UPET 0.3.1 was used with PET-OMAD-S to calculate the mean nearest-neighbour distance, maximum zone-centre phonon frequency without LO shift, Young's modulus and bulk modulus of 9 crystals of two elements. The table gives the results.

```
crystal	structure	mean nearest-neighbour distance (Å)	max. phonon at Γ, no LO shift (cm⁻¹)	Young's modulus (GPa)	bulk modulus (GPa)
NiB	Cmcm	1.934	769.79	294	270.86
ZrS	WC type	2.610	330.11	232	140.79
ZrAl3	Cu3Au type	2.879	311.85	145	95.42
Ni3Ge	Cu3Au type	2.491	292.56	243	208.22
Ga2Ru	Fddd	2.551	280.41	215	165.30
GaN	rock salt	2.111	262.79	385	247.39
LuAl3	Cu3Au type	2.938	255.75	127	63.93
HgPd5	P3m1	2.748	227.86	94	173.25
Ge5As3	P4/mmm	2.665	172.70	80	78.24
```

LuAl3 has the largest mean nearest-neighbour distance in the table, at 2.938 Å. NiB has the smallest, at 1.934 Å. Where the mean nearest-neighbour distance is larger, the bulk modulus is mostly lower. Check HgPd5 and ZrS for yourself. HgPd5 has the larger mean nearest-neighbour distance (2.748 Å, against 2.610 Å for ZrS), yet its bulk modulus (173.25 GPa) is higher than that of ZrS (140.79 GPa).